# Crystals of the CsCl type: mean nearest-neighbour distance and density

This entry gives mean nearest-neighbour distance and density for 11 crystals of the CsCl type. The values come from WC calculations in SIESTA 5.4.2. The mean atomic mass is not a calculated result. It follows from the formula.

| crystal | mean nearest-neighbour distance (Å) | density (g/cm³) | mean atomic mass (u) |
|---|---|---|---|
| CaPd | 3.01 | 5.8 | 73 |
| LuMg | 3.18 | 6.7 | 100 |
| TiFe | 2.53 | 6.9 | 52 |
| TiAg | 2.80 | 7.6 | 78 |
| ZrCu | 2.79 | 7.7 | 77 |
| VMo | 2.64 | 8.6 | 73 |
| LiPt | 2.53 | 13.5 | 101 |
| VPt | 2.68 | 13.8 | 123 |
| TaAg | 2.82 | 13.9 | 144 |
| NbPt | 2.79 | 14.3 | 144 |
| TaPt | 2.78 | 18.8 | 188 |

Mean atomic mass and density tend to rise together. Where the mean atomic mass is higher, the density is mostly higher. Compare LuMg with VMo. LuMg has the higher mean atomic mass (100 u against 73 u), but its density is lower (6.7 g/cm³ against 8.6 g/cm³). LuMg: heavier atoms than VMo, yet less dense. Cause: volume per atom 24.712 Å³ against 14.157 Å³. The mean atomic mass is almost equal for LuMg (100 u) and LiPt (101 u). The density is not: 6.7 g/cm³ against 13.5 g/cm³.